## Maximum atomic spin moment and gap between filled and empty levels for a set of point defects in crystals that contain oxygen

Calculations with PBE0 in the unnamed code have given us the maximum atomic spin moment and gap between filled and empty levels of 12 point defects in crystals that contain oxygen, which are set out in the table below. All calculations start from structures that had previously been relaxed with r2SCAN.

| crystal | crystal structure | defect | max. spin moment of an atom (μB) | gap between filled and empty levels (eV) |
|---|---|---|---|---|
| MgZn5O6 | Cm | 20% Fe | 3.293 | 1.226 |
| BiVO4 | I4_1/a | far pair of Cl dopants, cell of 24 atoms | 0.717 | 3.350 |
| Na2NiO2 | Immm | Cu-doped, cell of 35 atoms | 0.686 | 3.850 |
| NaLaZr2O6 | Imm2 | Na-on-La antisite, cell of 40 atoms | 0.671 | 1.477 |
| YAlO3 | R32 | Al vacancy, cell of 39 atoms | 0.545 | 1.372 |
| Y2Si2O7 | P2_1/m | Zr-doped, cell of 44 atoms | 0.441 | 2.855 |
| PbSb2O6 | P-31m | W-doped, cell of 54 atoms | 0.418 | 2.089 |
| Lu4S5O | C2 | 5% As | 0.399 | 2.212 |
| ScInSi2O7 | C2 | Zn-doped, cell of 44 atoms | 0.220 | 0.892 |
| ScAlO3 | R3c | 12.5% Pb | 0.152 | 1.958 |
| B3BiO6 | C2 | Sn-doped, cell of 40 atoms | 0.086 | 2.652 |
| Li6BrClO2 | P4/mmm | Mg-doped, cell of 30 atoms | 0.044 | 1.849 |

Among these crystals, MgZn5O6 with 20% Fe has the largest maximum atomic spin moment, at 3.293 μB, while Mg-doped Li6BrClO2 has the smallest, at 0.044 μB. No consistent trend links the gap between filled and empty levels to the maximum atomic spin moment across these crystals.